SevenNet 0.13.0 calculations with SevenNet-l3i5 gave the surface energy and mean nearest-neighbour distance of the 15 films that contain cobalt tabulated below.

\begin{tabular}{lrrrr}
\hline
crystal & crystal structure & film & surface energy (J/m²) & mean nearest-neighbour distance (Å) \\
\hline
Fe4Co(001) & I4/mmm & 7.1 Å & 3.19 & 2.452 \\
FeCoB2(010) & Amm2 & 8.6 Å & 2.71 & 1.954 \\
CoIrSi2(010) & Pmc2\_1 & 6.2 Å & 2.27 & 2.276 \\
CoNi3(0001) & P6\_3/mmc & 6.0 Å & 2.16 & 2.460 \\
CoNiMo2(110) & Pmmm & 8.6 Å & 1.98 & 2.559 \\
CoPt(001) & P2/m & 19.4 Å & 1.94 & 2.576 \\
CoNiPt(11-20) & P3m1 & 6.6 Å & 1.93 & 2.429 \\
CoCu(10-10) & P-3m1 & 8.6 Å & 1.88 & 2.447 \\
CoCuRu2(110) & Pmmm & 4.2 Å & 1.67 & 2.495 \\
MnCoNiPt(110) & Pmm2 & 6.4 Å & 1.65 & 2.447 \\
CoSi(001) & P2\_13 & 4.4 Å & 1.64 & 2.308 \\
Co2NiSi6(100) & I4/mmm & 3.8 Å & 1.55 & 2.246 \\
LiCoO2(11-20) & R-3m & 5.6 Å & 1.32 & 1.892 \\
Al3CoNiPt(010) & Amm2 & 6.2 Å & 1.28 & 2.474 \\
CoNiPd2(110) & Pmm2 & 8.5 Å & 1.28 & 2.506 \\
\hline
\end{tabular}

Fe4Co(001) and CoNi3(0001) are close in mean nearest-neighbour distance, at 2.452 Å and 2.460 Å, yet far apart in surface energy, at 3.19 J/m² and 2.16 J/m². Across these crystals, mean nearest-neighbour distance and surface energy vary without a clear connection.